# Volume per atom, elastic constant C44 and bulk modulus for a set of crystals that contain magnesium

The volume per atom, elastic constant C44 and bulk modulus in this table were calculated for 16 crystals that contain magnesium with PET-MAD-S 1.6. The calculations were run in UPET. The mean atomic mass is taken from the formula of each crystal, not from the calculations.

| crystal | mean atomic mass (u) | volume per atom (Å³) | C44 (GPa) | bulk modulus (GPa) |
|---|---|---|---|---|
| MgReN2 (P6_3/mmc) | 59.63 | 9.5 | 174.6 | 216.41 |
| Mg4Bi2O9 (P-3c1) | 43.94 | 11.5 | 74.1 | 141.22 |
| MgO (zinc blende) | 20.15 | 11.9 | 87.6 | 122.44 |
| MgNi (CsCl type) | 41.50 | 13.6 | 74.9 | 86.34 |
| LiMgAgSn (F-43m) | 64.46 | 18.6 | 47.8 | 55.70 |
| MgCu3Se2S2 (P3m1) | 54.63 | 19.9 | 14.2 | 73.53 |
| MgAl2As2 (R-3m) | 45.62 | 21.5 | 27.8 | 65.86 |
| Mg3GaP (Pm-3m) | 34.72 | 22.7 | 12.7 | 45.34 |
| Ba2MgWS6 (Fm-3m) | 67.52 | 23.1 | 31.2 | 66.49 |
| MgPb2S3 (P-3m1) | 89.15 | 23.6 | 44.4 | 61.83 |
| MgIn2As2 (R-3m) | 80.76 | 24.8 | 20.2 | 55.21 |
| Mg3TeS2 (P31m) | 44.11 | 25.9 | 15.5 | 48.71 |
| Mg4TeSeS2 (P3m1) | 45.99 | 26.1 | 16.5 | 48.07 |
| MgSnAsP (R3m) | 62.23 | 26.5 | 19.7 | 51.76 |
| MgHg5Se3S3 (P3m1) | 113.36 | 27.3 | 12.3 | 50.28 |
| SrMgSi (P-6m2) | 46.67 | 27.9 | 21.8 | 37.22 |

Of all entries, MgHg5Se3S3 has the lowest elastic constant C44 at 12.3 GPa, and MgReN2 the highest at 174.6 GPa. The bulk modulus and the elastic constant C44 tend to rise together: a higher bulk modulus usually comes with a higher elastic constant C44. Not every pair follows the pattern. For MgCu3Se2S2 and SrMgSi, the bulk moduli are 73.53 GPa and 37.22 GPa, so MgCu3Se2S2 has the higher bulk modulus, yet the elastic constants C44 are 14.2 GPa and 21.8 GPa, and the elastic constant C44 of MgCu3Se2S2 is the lower one.